Maximum atomic spin moment, outward shift of the neighbours and maximum gap near the Fermi level of fluorine vacancies

The following maximum atomic spin moment, outward shift of the neighbours and maximum gap near the Fermi level values were obtained from unnamed-code calculations with r2SCAN. The set comprised 9 fluorine vacancies.

```
crystal,crystal structure,defect,max. spin moment of an atom (μB),mean outward shift of neighbours (Å),max. gap near the Fermi level (eV)
LiF,rock salt,"F vacancy, cell of 53 atoms",0.0,0.036,6.2
SrCa2F6,I4/mmm,"F vacancy (10-fold site), cell of 35 atoms",0.0,0.002,5.8
KMgF3,cubic perovskite,"F vacancy, cell of 39 atoms",0.0,0.002,5.6
MgF2,rutile,"F vacancy, cell of 23 atoms",0.0,-0.003,5.2
ZnF2,Pbcn,"F vacancy, cell of 23 atoms",0.1,-0.077,2.8
LaH2F,P6/mmm,"F vacancy, cell of 31 atoms",0.1,0.027,1.6
MnF2,P4_2/mnm,"F vacancy, cell of 23 atoms",4.3,-0.104,1.1
CrF3,R-3c,"F vacancy, cell of 31 atoms",2.7,-0.007,0.5
La2SbClF2,P4mm,"F vacancy, cell of 23 atoms",0.1,-0.009,0.4
```

The upper end of the maximum gap near the Fermi level range was 6.2 eV, for the F vacancy in LiF. The lower end was 0.4 eV, for the F vacancy in La2SbClF2. As a rule, where the maximum atomic spin moment was larger, the maximum gap near the Fermi level was smaller. Against the tendency, the F vacancy in MnF2 shows a larger maximum atomic spin moment than the F vacancy in La2SbClF2 (4.3 μB vs. 0.1 μB), while its maximum gap near the Fermi level is larger (1.1 eV vs. 0.4 eV).